## Gap between filled and empty levels and maximum atomic spin moment of point defects in crystals that contain bromine

For this exercise I calculated the gap between filled and empty levels and maximum atomic spin moment of 11 point defects in crystals that contain bromine with HSE06, running VASP 6.6.1, and collected the results in the table below. The crystal structures come from an earlier relaxation with PBE.

| crystal | crystal structure | defect | gap between filled and empty levels (eV) | max. spin moment of an atom (μB) |
|---|---|---|---|---|
| KBr | R-3m | S-doped, −2.4% biaxial strain in the (111) plane, cell of 32 atoms | 1.958 | 0.51 |
| CsBr | I4/mmm | S-doped, −1.5% biaxial strain in the (001) plane, cell of 32 atoms | 1.907 | 0.51 |
| Li4Br3Cl | I-4 | far pair of S dopants, cell of 32 atoms | 1.391 | 0.51 |
| K2PtBr4 | P4/mmm | 12.5% Se, +2.4% biaxial strain in the (001) plane | 1.351 | 0.41 |
| Na4BrCl3 | Immm | 16.7% Se, −0.75% biaxial strain in the (100) plane | 1.307 | 0.51 |
| CaPdBr6 | R-3 | Ir-doped, cell of 32 atoms | 0.900 | 0.61 |
| As4P3Br3 | – | P vacancy (site 2 of 3), sheet, cell of 29 atoms | 0.778 | 0.19 |
| CaMgAsBr | Pmm2 | As vacancy, cell of 31 atoms | 0.773 | 0.06 |
| Cs2Na2PBr | P4mm | 25% Pb | 0.692 | 0.13 |
| Cs2Rb2BrCl3 | Pmm2 | Cs vacancy (site 2 of 2), +0.8% biaxial strain in the (100) plane, cell of 31 atoms | 0.201 | 0.11 |
| CdBr2 | – | Cd vacancy, sheet, cell of 35 atoms | 0.153 | 0.20 |

Of all entries, Ir-doped CaPdBr6 has the largest maximum atomic spin moment, at 0.61 μB, and the As vacancy in CaMgAsBr the smallest, at 0.06 μB. A larger maximum atomic spin moment tends to come with a larger gap between filled and empty levels here, although the pattern is not strict. Among the exceptions I count the Cd vacancy in CdBr2 and the As vacancy in CaMgAsBr. Here the crystal with the larger maximum atomic spin moment, the Cd vacancy in CdBr2 (0.20 μB against 0.06 μB), has the smaller gap between filled and empty levels (0.153 eV against 0.773 eV).